**Worked example: density and shear modulus of crystals of four elements**

The table below lists the density and shear modulus of 11 crystals of four elements, all calculated with PET-MAD-S 1.6 in UPET 0.3.1.

\begin{tabular}{lrr}
\hline
crystal & density (g/cm³) & shear modulus (GPa) \\
\hline
ScInAg2S4 (P222\_1) & 4.289 & 9.1 \\
K9Te3H2F (P-3m1) & 2.834 & 12.8 \\
Zn2Cd4Te3Se3 (Cm) & 5.591 & 16.6 \\
Li8PH2N (I-4) & 1.175 & 17.7 \\
CsScBr2Cl (P4/mmm) & 4.078 & 18.0 \\
Al3In2Sb2As3 (Cm) & 4.681 & 28.4 \\
TaNbMo2As4 (P-1) & 9.274 & 71.3 \\
Ti2Mo2CN (Imm2) & 6.991 & 91.0 \\
WMoBiP3 (Cm) & 9.436 & 96.4 \\
YScGa2N4 (R-3m) & 6.156 & 106.0 \\
HfSiGe2O8 (Immm) & 6.785 & 131.5 \\
\hline
\end{tabular}

Of the crystals in the table, HfSiGe2O8 has the highest shear modulus, 131.5 GPa, and ScInAg2S4 has the lowest, 9.1 GPa. Crystals with a higher shear modulus mostly have a higher density as well, although this is a tendency rather than a strict rule. The tendency does not hold for Li8PH2N and ScInAg2S4. The shear modulus of Li8PH2N is higher, 17.7 GPa against 9.1 GPa, but its density, 1.175 g/cm³, is lower than that of ScInAg2S4, 4.289 g/cm³. Among the crystals that contain molybdenum, 3 in number, the shear modulus averages 86.2 GPa. The other crystals average 42.5 GPa.